Computed formation energy, band gap on the k-point mesh and maximum atomic spin moment of selected crystals of four elements

For 14 crystals of four elements, the formation energy, band gap on the k-point mesh and maximum atomic spin moment were calculated in VASP with PBE+U. The results are tabulated here. A gap below 0.1 eV counts as zero.

```
crystal,formation energy (eV/atom),gap on the k-point mesh (eV),max. spin moment of an atom (μB)
RbVMnO4 (R-3),-2.342,2.67,4.6
Li2CoOF2 (P4/nmm),-2.493,1.11,2.7
CsTiCoO4 (Cm),-2.430,1.52,2.9
NaCrNiF6 (P4_2nm),-2.823,3.91,2.9
GdLu2Al9Ni6 (P6/mmm),-0.637,0.00,6.9
Ba3VCuO6 (C2/c),-2.567,0.69,1.0
MnZn3Cr8O16 (C222),-2.285,2.72,4.6
K3NaMn2F8 (P-3m1),-2.911,3.40,4.6
Rb2V2In2O7 (P-31m),-2.101,0.94,1.9
BaGaCoF7 (C2),-3.175,3.49,2.8
NbMnAgO4 (P4_122),-2.129,1.84,4.6
Mn3NiCu2O8 (R-3m),-1.561,0.00,3.6
BaAl2Fe2O7 (C2/c),-2.704,2.99,4.2
V2ZnCuO7 (C2),-1.986,0.69,0.6
```

GdLu2Al9Ni6 has the highest formation energy in the table (−0.637 eV/atom), and BaGaCoF7 has the lowest formation energy (−3.175 eV/atom). Where the band gap on the k-point mesh is larger, the formation energy is usually lower. NbMnAgO4 has a larger band gap on the k-point mesh than Ba3VCuO6 (1.84 eV against 0.69 eV). Its formation energy is nevertheless higher: −2.129 eV/atom against −2.567 eV/atom. The same holds for MnZn3Cr8O16 against Li2CoOF2: band gap on the k-point mesh 2.72 eV against 1.11 eV, hence larger for MnZn3Cr8O16, while the formation energy of MnZn3Cr8O16 (−2.285 eV/atom) is higher than the −2.493 eV/atom of Li2CoOF2. Averaged over the 3 crystals that contain nickel, the formation energy is −1.674 eV/atom. Averaged over the others, it is −2.466 eV/atom.